# Density and formation energy of crystals that contain selenium, calculated values

The table lists the density and formation energy of 8 crystals that contain selenium, calculated with PBE in GPAW 26.7.0.

| crystal | density (g/cm³) | formation energy (eV/atom) |
|---|---|---|
| Rb2Se (antifluorite) | 3.11 | -1.068 |
| Mg2Zn2TeSe3 (Fmm2) | 4.22 | -0.881 |
| NbVSe5 (Pmn2_1) | 4.33 | -0.478 |
| KCrSe2 (R-3m) | 4.34 | -0.835 |
| Ga2Se3 (Cc) | 4.77 | -0.594 |
| SrTi2SnSe6 (P4/mmm) | 5.14 | -0.886 |
| CuSe2 (Pa-3) | 6.26 | -0.085 |
| TlBiSe2 (R-3m) | 7.74 | -0.441 |

Where the density is higher, the formation energy is usually higher too. The trend does not hold for SrTi2SnSe6 and NbVSe5. Although the density of SrTi2SnSe6 is higher (5.14 g/cm³ compared with 4.33 g/cm³), its formation energy is lower, at -0.886 eV/atom against -0.478 eV/atom. Values of the density lie between 3.11 g/cm³, for Rb2Se, and 7.74 g/cm³, for TlBiSe2.